Here you will find 7 films with (10-10) faces, each with its band gap and ionisation energy as calculated in VASP 6.6.1 at the r2SCAN level.

| crystal | crystal structure | film | band gap (eV) | ionisation energy (eV) |
|---|---|---|---|---|
| Li2SnF6(10-10) | P-31m | 8.7 Å | 6.5 | 9.35 |
| BN(10-10) | wurtzite | 8.8 Å | 4.3 | 6.54 |
| Mg3Zn2CdTe6(10-10) | P31m | 6.7 Å | 2.8 | 5.92 |
| CdSe(10-10) | wurtzite | 3.8 Å | 2.1 | 5.83 |
| GaAs(10-10) | wurtzite | 6.9 Å | 1.4 | 5.21 |
| BP(10-10) | wurtzite | 8.3 Å | 0.9 | 5.30 |
| HgTe(10-10) | wurtzite | 12.0 Å | 0.6 | 5.09 |

The ionisation energy ranges from 5.09 eV for HgTe(10-10) up to 9.35 eV for Li2SnF6(10-10). In general, where the band gap is larger, the ionisation energy is higher too, with some exceptions. GaAs(10-10) and BP(10-10) go against this: GaAs(10-10) has a band gap of 1.4 eV and BP(10-10) one of 0.9 eV, but the ionisation energy is 5.21 eV for GaAs(10-10) and 5.30 eV for BP(10-10), so that of GaAs(10-10) is lower.